The table below holds 8 point defects in crystals that contain sulfur. Its columns give the defect formation energy and maximum gap near the Fermi level. The values come from calculations with r2SCAN+D3(BJ) in GPAW 26.7.0.

| crystal | crystal structure | defect | defect formation energy (eV) | max. gap near the Fermi level (eV) |
|---|---|---|---|---|
| Mo4Te3SeS4 | Pm | Se-on-Te antisite (site 3 of 3), cell of 24 atoms | −0.7 | 0.865 |
| GaIn3Se3S | P3m1 | Se-on-S antisite, cell of 32 atoms | 0.2 | 0.918 |
| HfS2 | CdI2 type | S vacancy, cell of 26 atoms | 1.7 | 1.584 |
| Ga8Se5S3 | P3m1 | Ga interstitial, cell of 49 atoms | 2.1 | 1.346 |
| NbGaSe2S2 | Pm | Ga vacancy, cell of 23 atoms | 2.7 | 0.285 |
| Sn4Se7S | Pm | Sn vacancy (site 1 of 4), cell of 23 atoms | 3.1 | 0.495 |
| W2Mo2Se7S | P3m1 | Se vacancy (site 4 of 7), cell of 35 atoms | 3.2 | 0.739 |
| W3MoSe5S3 | P3m1 | S vacancy (site 2 of 3), cell of 35 atoms | 3.9 | 0.222 |

The largest maximum gap near the Fermi level in the table is that of the S vacancy in HfS2. The smallest is that of the S vacancy in W3MoSe5S3. Crystals with a higher defect formation energy mostly have a smaller maximum gap near the Fermi level. This is a tendency, not a strict rule. The S vacancy in HfS2 and the Se-on-Te antisite in Mo4Te3SeS4 do not fit the tendency. The S vacancy in HfS2 has a higher defect formation energy (1.7 eV, against −0.7 eV for the Se-on-Te antisite in Mo4Te3SeS4). Its maximum gap near the Fermi level is larger all the same (1.584 eV, against 0.865 eV). The defects are neutral. Their energies are for atoms exchanged with the pure elements.